Below, distance to the site's neighbours, change in volume per atom and density of states near the Fermi level for 8 point defects in crystals that contain platinum. All of it was calculated in VASP 6.6.1 at the r2SCAN level.

```
crystal    crystal structure                      defect  mean distance to neighbours (Å)  change in volume (%)  DOS within 0.4 eV of the Fermi level (states/eV per atom)
Hg4Pt                  Im-3m                      25% Mg                            2.624                  −3.2                                                      0.186
NiPt3Si4              P2_1/m                    12.5% Cu                            2.564                  −0.8                                                      0.253
TaPt3                   Pmmn                    8.33% Zn                            2.788                  −0.4                                                      0.411
Pt                       fcc  Mo-doped, cell of 27 atoms                            2.746                  −0.1                                                      1.311
In2Pt8As              P4/mmm                    6.25% Ag                            2.860                   0.5                                                      0.337
PtTe2              CdI2 type  Bi-doped, cell of 27 atoms                            2.803                   0.7                                                      0.332
Zn3Pt3Sn2               Pmm2                    16.7% Al                            2.896                   0.8                                                      0.276
In2Pt           antifluorite                      25% Sn                            2.976                   6.7                                                      0.304
```

A larger change in volume per atom usually comes with a larger distance to the site's neighbours here, with some exceptions. Compare NiPt3Si4 with 12.5% Cu and Hg4Pt with 25% Mg. The change in volume per atom of NiPt3Si4 with 12.5% Cu is larger (−0.8 % against −3.2 %), but its distance to the site's neighbours is smaller (2.564 Å against 2.624 Å).